**Band gaps of crystals that contain potassium**

Using FLEUR with WC, we calculated the band gaps of 11 crystals that contain potassium. The table summarises these values. The crystal structures were not relaxed with the same method. That step had already been done with PBEsol. We should keep in mind that the mean atomic mass comes from the formula alone, not from the calculations.

| crystal | structure | mean atomic mass (u) | band gap (eV) |
|---|---|---|---|
| KSrFe4As4 | C2/m | 65 | 0.00 |
| KSnSb | P6_3mc | 93 | 0.29 |
| KCaBi | P4/nmm | 96 | 0.94 |
| K5AgSe3 | P-62m | 60 | 1.09 |
| K2AuCl3 | P-3m1 | 64 | 1.30 |
| KPbBr3 | cubic perovskite | 97 | 1.43 |
| KZr2BiO6 | P4/mmm | 53 | 2.05 |
| K2PtH4 | I4/mmm | 40 | 2.64 |
| K4Br3Cl | Im-3m | 54 | 4.18 |
| KBr | rock salt | 60 | 4.42 |
| KMgF3 | cubic perovskite | 24 | 7.16 |

There is a general tendency for the band gap to be smaller in crystals whose mean atomic mass is higher. Not every pair follows this. Although KPbBr3 has a higher mean atomic mass than KSrFe4As4 (97 u against 65 u), its band gap is larger (1.43 eV against 0.00 eV). Likewise, KBr and KZr2BiO6 do not follow the tendency. With 60 u, the mean atomic mass of KBr is higher than the 53 u of KZr2BiO6, but its band gap of 4.42 eV is larger than the 2.05 eV found for KZr2BiO6. Among these crystals, KMgF3 has the largest band gap, at 7.16 eV, and KSrFe4As4 the smallest band gap, at 0.00 eV.